### Point defects in crystals that contain magnesium compared by distance to the site's neighbours and change in volume per atom

The table covers 13 point defects in crystals that contain magnesium. Each row gives distance to the site's neighbours and change in volume per atom as calculated with PBEsol, using VASP 6.6.1.

| crystal | crystal structure | defect | mean distance to neighbours (Å) | change in volume (%) |
|---|---|---|---|---|
| MgCdTe2 | P3m1 | I-doped, +1.6% biaxial strain in the (0001) plane, cell of 36 atoms | 3.028 | 0.37 |
| Mg3Ag13 | P4mm | Cd-doped, cell of 32 atoms | 2.919 | 0.66 |
| CaMg2Sb2 | P-3m1 | 16.7% Ge | 2.869 | -2.77 |
| MgHg4Te5 | I-4m2 | 10% Sb | 2.737 | -0.48 |
| Mg3Zn3TeSe5 | P31m | 20% Sb | 2.656 | 3.75 |
| MgZnSe2 | R3m | 7.14% P | 2.437 | -0.48 |
| MgSiO3 | C2/m | 25% Sb | 2.371 | 13.69 |
| MgCd3O4 | P-43m | 8.33% Y | 2.142 | 0.79 |
| MgCr2O4 | spinel | 25% Mn | 2.021 | 0.83 |
| MgZn3O4 | Pmm2 | 6.25% N | 1.980 | 0.39 |
| MgZn4Cd3O8 | P3m1 | 12.5% Ni | 1.949 | -0.31 |
| MgV2O6 | C2/m | 8.33% N | 1.734 | 2.98 |
| Mg3FeS8 | R-3 | 12.5% N | 1.688 | -6.57 |

The change in volume per atom ranges from -6.57 % for Mg3FeS8 with 12.5% N up to 13.69 % for MgSiO3 with 25% Sb. I see no clear relation between the distance to the site's neighbours and the change in volume per atom in this table.